### Computed volume per atom and maximum zone-centre phonon frequency without LO shift for crystals of three elements

We calculated the volume per atom and maximum zone-centre phonon frequency without LO shift of 11 crystals of three elements with PET-OMat-S, using UPET. The results are given in the table.

\begin{tabular}{lrr}
\hline
crystal & volume per atom (Å³) & max. phonon at Γ, no LO shift (cm⁻¹) \\
\hline
FePdB2 (I-4m2) & 9.3 & 688 \\
Li2NiO2 (Immm) & 9.8 & 616 \\
Al6AsP5 (Pmm2) & 21.3 & 452 \\
Al2PtRh (P4/mmm) & 14.1 & 379 \\
Nb3Al7Pt2 (Fmmm) & 16.2 & 360 \\
SiGe5Sn6 (Cm) & 29.7 & 340 \\
GaFe6Pt (P4/mmm) & 12.5 & 274 \\
Fe2Co3Ge (P-3m1) & 11.7 & 257 \\
Mg2HgTe3 (Imm2) & 35.3 & 242 \\
MgAgSn (half-Heusler) & 23.5 & 181 \\
KGaBr3 (R3c) & 31.7 & 136 \\
\hline
\end{tabular}

FePdB2 has the highest maximum zone-centre phonon frequency without LO shift, at 688 cm⁻¹, and KGaBr3 the lowest, at 136 cm⁻¹. Where the maximum zone-centre phonon frequency without LO shift is higher, the volume per atom is usually smaller. Al6AsP5 and Fe2Co3Ge go against this tendency. The maximum zone-centre phonon frequency without LO shift of Al6AsP5 is higher (452 cm⁻¹ against 257 cm⁻¹), yet its volume per atom is larger (21.3 Å³ against 11.7 Å³). A second deviation occurs for Nb3Al7Pt2 and GaFe6Pt. Although the maximum zone-centre phonon frequency without LO shift of Nb3Al7Pt2 is higher (360 cm⁻¹ against 274 cm⁻¹), its volume per atom is larger (16.2 Å³ against 12.5 Å³).